The values in this table are gap between filled and empty levels and maximum atomic spin moment for 7 point defects in crystals that contain aluminium, calculated in GPAW at the HSE06@PBE level. The atomic positions and cell shapes were taken from a prior PBE+D3(BJ) relaxation.

| crystal | crystal structure | defect | gap between filled and empty levels (eV) | max. spin moment of an atom (μB) |
|---|---|---|---|---|
| Al2SeS | P-6m2 | P-doped, cell of 72 atoms | 0.498 | 0.134 |
| AlInO3 | R3m | 8.33% N | 0.712 | 0.205 |
| AlPS4 | P222 | Al vacancy (site 1 of 2), cell of 23 atoms | 1.149 | 0.209 |
| AlB3P2N2 | Cm | B vacancy (site 1 of 3), cell of 31 atoms | 0.941 | 0.216 |
| AlClO | Pmmn | P-doped, cell of 24 atoms | 1.183 | 0.249 |
| AlHO2 | Cmc2_1 | H vacancy, +0.8% biaxial strain in the (010) plane, cell of 31 atoms | 1.738 | 0.368 |
| Al2PBrCl2 | P2/m | Zr-doped, cell of 24 atoms | 1.086 | 0.504 |

Of all the entries, the H vacancy in AlHO2 comes out with the largest gap between filled and empty levels (1.738 eV) and P-doped Al2SeS with the smallest (0.498 eV). In most cases, a crystal whose gap between filled and empty levels is larger also has a maximum atomic spin moment that is larger. P-doped AlClO goes against this. Its gap between filled and empty levels is larger than that of Zr-doped Al2PBrCl2 (1.183 eV against 1.086 eV), yet its maximum atomic spin moment is smaller (0.249 μB against 0.504 μB).